## A computational survey of electronic permittivity, effective hole mass, shear modulus and effective electron mass in crystals that contain sulfur

Using the unnamed code at the r2SCAN+D4 level, I obtained the electronic permittivity, effective hole mass, shear modulus and effective electron mass for 6 crystals that contain sulfur, as tabulated below.

\begin{tabular}{lrrrrr}
\hline
crystal & structure & electronic relative permittivity & hole mass (mₑ) & shear modulus (GPa) & electron mass (mₑ) \\
\hline
K3SI & R3 & 2.7 & 1.718 & 5.5 & 0.39 \\
Cs6TeSF2 & Fm-3m & 3.6 & 1.099 & 10.6 & 0.29 \\
Li3SI & R3 & 3.9 & 0.771 & 17.2 & 0.35 \\
MgZnCd2S4 & Pm & 4.9 & 0.538 & 20.4 & 0.21 \\
Al2SeS & P-6m2 & 5.6 & 0.626 & 18.8 & 0.52 \\
Al4TeSe2S & P3m1 & 6.1 & 0.322 & 17.5 & 0.48 \\
\hline
\end{tabular}

Across the table, the shear modulus and the effective hole mass broadly move in opposite directions. Compare MgZnCd2S4 and Al4TeSe2S. The shear modulus of MgZnCd2S4 is higher (20.4 GPa against 17.5 GPa), but its effective hole mass is larger (0.538 mₑ against 0.322 mₑ), contrary to the tendency. At the upper end of the shear modulus values lies MgZnCd2S4 with 20.4 GPa. At the lower end lies K3SI with 5.5 GPa.